Data brief on crystals of space group P4/nmm that contain tellurium: transverse speed of sound, elastic constant C13, lattice parameter a and elastic constant C33

For 10 crystals of space group P4/nmm that contain tellurium, I give the transverse speed of sound, elastic constant C13, lattice parameter a and elastic constant C33 below. These are calculated values, obtained with PBEsol as implemented in VASP 6.6.1.

| crystal | transverse speed of sound (km/s) | C13 (GPa) | a (Å) | C33 (GPa) |
|---|---|---|---|---|
| KNaTe | 1.8 | 13.17 | 4.984 | 29.60 |
| KLiTe | 2.0 | 14.49 | 4.779 | 31.63 |
| BaLiTeF | 2.1 | 29.65 | 4.458 | 44.10 |
| BaAgTeF | 1.6 | 39.87 | 4.486 | 50.99 |
| HfSiTe | 2.3 | 40.32 | 3.642 | 35.38 |
| SrAgTeF | 1.9 | 42.47 | 4.297 | 59.97 |
| CaAgTeF | 2.1 | 45.29 | 4.115 | 76.62 |
| ZrSiTe | 2.9 | 58.30 | 3.694 | 59.22 |
| HfGeTe | 2.6 | 71.74 | 3.842 | 169.41 |
| ThTeO | 2.5 | 72.47 | 4.103 | 118.91 |

KNaTe has the largest lattice parameter a here (4.984 Å), while HfSiTe has the smallest (3.642 Å). I see a tendency for a higher transverse speed of sound to go with a smaller lattice parameter a. It is not without exceptions. HfGeTe and HfSiTe do not fit the tendency. With 2.6 km/s against 2.3 km/s, HfGeTe has the higher transverse speed of sound, while its lattice parameter a of 3.842 Å is larger than the 3.642 Å of HfSiTe. Down the group, the lattice parameter a grows step by step: CaAgTeF 4.115 Å, SrAgTeF 4.297 Å, BaAgTeF 4.486 Å. I cannot tell from these calculations whether all the crystals listed can be made. Some of them exist only on paper.